## Crystals of three elements: Young's modulus and longitudinal speed of sound

We calculated the Young's modulus and longitudinal speed of sound of 10 crystals of three elements with PBEsol, using the unnamed code, and collected the results in the table below.

```
crystal          structure  Young's modulus (GPa)  longitudinal speed of sound (km/s)
MgHg4Se5             I-4m2                  38.81                               3.106
Na7Ag2P3              C2/m                  18.93                               3.903
GeSn5Se6              C2/m                  82.69                               4.032
PdSiGe               I-4m2                  30.21                               4.314
KCdF3     cubic perovskite                  59.39                               4.731
Zr3TiRe8              P3m1                 199.97                               4.968
WGeC2                  R3m                 238.49                               5.884
TaNbSi                Fmmm                 286.13                               5.890
GaCuO2            P6_3/mmc                 166.63                               6.311
LuZrN2                R-3m                 409.84                               6.774
```

There is a tendency for a higher Young's modulus to come with a higher longitudinal speed of sound, with some exceptions. One exception is WGeC2 compared with GaCuO2: WGeC2 has the higher Young's modulus of the two (238.49 GPa against 166.63 GPa), yet its longitudinal speed of sound is lower (5.884 km/s against 6.311 km/s).